**Computed formation energy, volume per atom and density of crystals that contain tantalum**

Here we have 9 crystals that contain tantalum, and the table gives their formation energy, volume per atom and density as we calculate them with r2SCAN in the unnamed plane-wave code. The mean atomic mass in the table doesn't come from the calculations. We get it straight from the formula.

| crystal | structure | mean atomic mass (u) | formation energy (eV/atom) | volume per atom (Å³) | density (g/cm³) |
|---|---|---|---|---|---|
| Ta2WCN2 | Amm2 | 98 | -0.902 | 10.682 | 15.177 |
| TaWMoC3 | P3m1 | 83 | -0.140 | 10.621 | 12.945 |
| Ta5NbC3 | P31m | 115 | -0.713 | 13.854 | 13.767 |
| Ta2Ge2SnC | I-4m2 | 106 | 0.240 | 21.502 | 8.210 |
| TaNb3O10 | Pm | 44 | -2.841 | 17.228 | 4.266 |
| Ta6AlGeC4 | P-6m2 | 103 | -0.632 | 13.145 | 12.983 |
| TiTaAlC | P-3m1 | 67 | -0.733 | 14.074 | 7.899 |
| TaGeSnC | Pmm2 | 96 | 0.540 | 19.518 | 8.174 |
| Ta5Nb3C8 | R-3m | 80 | -0.727 | 11.165 | 11.894 |

The volume per atom runs from 10.621 Å³ for TaWMoC3 up to 21.502 Å³ for Ta2Ge2SnC. When the volume per atom goes up, the density mostly goes down. Compare Ta5NbC3 with TaWMoC3. With 13.854 Å³ against 10.621 Å³, Ta5NbC3 has the larger volume per atom, yet its density of 13.767 g/cm³ comes out higher than the 12.945 g/cm³ we find for TaWMoC3. Why is Ta5NbC3 denser than TaWMoC3 when its volume per atom is larger? It comes down to mass. The mean atomic mass of Ta5NbC3 is 115 u, while that of TaWMoC3 is 83 u, and density is mass over volume per atom.